For 9 crystals of two elements, the Drude plasma energy and basal-plane product of resistivity and mean free path were calculated with r2SCAN using VASP 6.6.1, and the results are collected in the following table. Structural relaxation had been carried out with PBE before the properties were calculated. The column for the mean atomic mass requires no calculation, as its values are determined by the chemical formula alone.

| crystal | mean atomic mass (u) | Drude plasma energy (eV) | basal-plane product of resistivity and mean free path (×10⁻¹⁶ Ω m²) |
|---|---|---|---|
| AgPd (P4/mmm) | 107.15 | 6.741 | 8.86 |
| NiRh (P4/mmm) | 80.80 | 7.191 | 4.37 |
| PdRu (R-3m) | 103.75 | 7.439 | 5.06 |
| AgAu (P4/mmm) | 152.42 | 8.731 | 8.59 |
| InSn (P4/mmm) | 116.76 | 10.102 | 7.00 |
| AuPd (P4/mmm) | 151.69 | 6.338 | 8.90 |
| WC (WC type) | 97.93 | 3.063 | 27.71 |
| PtIr (P4/mmm) | 193.65 | 8.471 | 4.31 |
| WSi (WC type) | 105.96 | 3.759 | 22.36 |

On the whole, the Drude plasma energy runs against the basal-plane product of resistivity and mean free path, with crystals of larger basal-plane product of resistivity and mean free path mostly showing a lower Drude plasma energy. A counterexample is provided by AgAu, whose basal-plane product of resistivity and mean free path of 8.59 ×10⁻¹⁶ Ω m² is larger than the 4.37 ×10⁻¹⁶ Ω m² of NiRh, while its Drude plasma energy of 8.731 eV is higher than that of NiRh, which is 7.191 eV. Among all entries, the highest Drude plasma energy is found for InSn and the lowest Drude plasma energy for WC, with values of 10.102 eV and 3.063 eV respectively.